### Table of density, formation energy and lattice parameter a for crystals with the half-Heusler structure

The table lists the density, formation energy and lattice parameter a of 10 crystals with the half-Heusler structure, calculated with r2SCAN in VASP.

| crystal | density (g/cm³) | formation energy (eV/atom) | a (Å) |
|---|---|---|---|
| NaAgO | 5.57 | −0.65 | 5.59 |
| TaGaPt | 13.57 | −0.70 | 6.02 |
| TiRhSb | 7.94 | −0.95 | 6.11 |
| NbRhSn | 8.90 | −0.58 | 6.17 |
| NbInPt | 11.02 | −0.56 | 6.24 |
| ZrGaAu | 9.67 | −0.66 | 6.26 |
| ZrAlAu | 8.41 | −0.67 | 6.29 |
| YPtAs | 9.15 | −1.28 | 6.39 |
| ZnHgAs | 8.38 | 0.24 | 6.47 |
| ZrInAu | 9.88 | −0.62 | 6.47 |

There is no clear relation between lattice parameter a and density in this table. Averaged over the 3 crystals that contain platinum, the density is 11.25 g/cm³, against 8.39 g/cm³ for the rest.

Replacing one element by the next one down its group raises the density each time: ZrAlAu 8.41 g/cm³, ZrGaAu 9.67 g/cm³, ZrInAu 9.88 g/cm³. TaGaPt marks the upper end of the density range with 13.57 g/cm³, and NaAgO the lower end with 5.57 g/cm³.